Table of computed net spin moments per atom for crystals of space group Imma

The following table presents the net spin moments per atom of 8 crystals of space group Imma, as calculated with r2SCAN using the unnamed plane-wave code. The mean atomic mass given in the table is not a result of the calculations. It follows directly from the chemical formula.

| crystal | net moment per atom (μB) | mean atomic mass (u) |
|---|---|---|
| TbAl4 | 1.2 | 53 |
| Co2PtO4 | 0.9 | 54 |
| NbCoCu | 0.7 | 72 |
| TiAlCu | 0.4 | 46 |
| CaRuO3 | 0.4 | 38 |
| SrRuO3 | 0.4 | 47 |
| Co2RuO4 | 0.4 | 40 |
| Na2AlNiF7 | 0.2 | 24 |

As a rule, though with some deviations, the crystals whose net spin moment per atom is larger are also those whose mean atomic mass is higher. A counterexample is provided by TbAl4 and NbCoCu. With a net spin moment per atom of 1.2 μB, TbAl4 exceeds the 0.7 μB of NbCoCu in this respect, yet its mean atomic mass is lower: 53 u, as opposed to 72 u for NbCoCu. The net spin moment per atom ranges from 0.2 μB for Na2AlNiF7 to 1.2 μB for TbAl4.